Crystals that contain lanthanum compared by maximum atomic spin moments

Using FLEUR and WC, I worked out the maximum atomic spin moments of 14 crystals that contain lanthanum. The results are gathered in the table. The geometries were relaxed beforehand, using PBE. The mean atomic mass is not a result of the calculations. I read it off the formula.

```
crystal                     max. spin moment of an atom (μB)  mean atomic mass (u)
LaV2AgO6 (P4/mmm)                                        0.7                    44
LaFeO3 (cubic perovskite)                                2.5                    49
La2CuSnO6 (R-3)                                          0.0                    56
LaCrPO (P4/nmm)                                          2.0                    59
LaMn2Si2 (I4/mmm)                                        1.9                    61
LaCeCl6 (P-6)                                            1.0                    61
Ba2LaIrO6 (Fm-3m)                                        1.0                    70
La4MnFeRu2Si4 (I-42m)                                    2.2                    82
La2AlCo2As (P4mm)                                        0.6                    83
LaFe3Sn2 (P6/mmm)                                        2.3                    91
LaCeBr6 (P-6)                                            1.0                    95
La3MnBr3 (Pm-3m)                                         2.8                   102
LaRu3Sn2 (P6/mmm)                                        0.3                   113
LaFeTe3 (cubic perovskite)                               2.4                   116
```

The maximum atomic spin moments range from 0.0 μB for La2CuSnO6 up to 2.8 μB for La3MnBr3. The mean atomic mass tells me little about the maximum atomic spin moment here. The two do not seem to be related in any clear way. Splitting the table in two, I get a mean maximum atomic spin moment of 2.4 μB for the 4 crystals that contain iron and of 1.1 μB for the rest. Nearly equal mean atomic masses need not mean similar maximum atomic spin moments. La4MnFeRu2Si4 has 82 u and 2.2 μB, La2AlCo2As has 83 u and 0.6 μB.